## Defect formation energy, density of states near the Fermi level and maximum shift of a host atom of point defects in crystals that contain germanium

We calculated the defect formation energy, density of states near the Fermi level and maximum shift of a host atom of 9 point defects in crystals that contain germanium with PBEsol, using GPAW 26.7.0. The table collects the results.

```
crystal    crystal structure                                                      defect  defect formation energy (eV)  DOS within 0.4 eV of the Fermi level (states/eV per atom)  max. shift of a host atom (Å)
ZrGeSb                P4/nmm                                Zr vacancy, cell of 23 atoms                         4.087                                                        0.5                           0.18
TaGe2                 P6_222                            C interstitial, cell of 28 atoms                         3.638                                                        0.3                           0.29
HfGe2                   Cmcm                            B interstitial, cell of 31 atoms                         2.444                                                        0.3                           0.31
SiGe7                     R3                                Si vacancy, cell of 31 atoms                         1.755                                                        0.2                           1.13
Si4Ge5Sn                 R3m                  Si vacancy (site 2 of 4), cell of 29 atoms                         2.478                                                        0.2                           0.42
SiGe2Pb                P-4m2                            F interstitial, cell of 33 atoms                        −2.185                                                        0.2                           1.62
W3MoSi7Ge               Pmm2           Ge-on-Si antisite (site 1 of 5), cell of 24 atoms                         0.677                                                        0.2                           0.03
W2MoSi5Ge                 Cm  Mo-on-W antisite (next to 3 Ge and 7 Si), cell of 27 atoms                        −0.529                                                        0.1                           0.01
Si2Ge3C                 P3m1                            O interstitial, cell of 25 atoms                        −3.433                                                        0.1                           0.42
```

The defect formation energy ranges from −3.433 eV for the O interstitial in Si2Ge3C up to 4.087 eV for the Zr vacancy in ZrGeSb. Crystals with a higher defect formation energy mostly have a higher density of states near the Fermi level too. The B interstitial in HfGe2 and the Si vacancy in Si4Ge5Sn are one counterexample. The defect formation energy of the Si vacancy in Si4Ge5Sn (2.478 eV) is higher than that of the B interstitial in HfGe2 (2.444 eV), but the density of states near the Fermi level of the Si vacancy in Si4Ge5Sn (0.2 states/eV per atom) is lower than that of the B interstitial in HfGe2 (0.3 states/eV per atom).

These are neutral defects. Atoms removed or added are exchanged with the pure elements.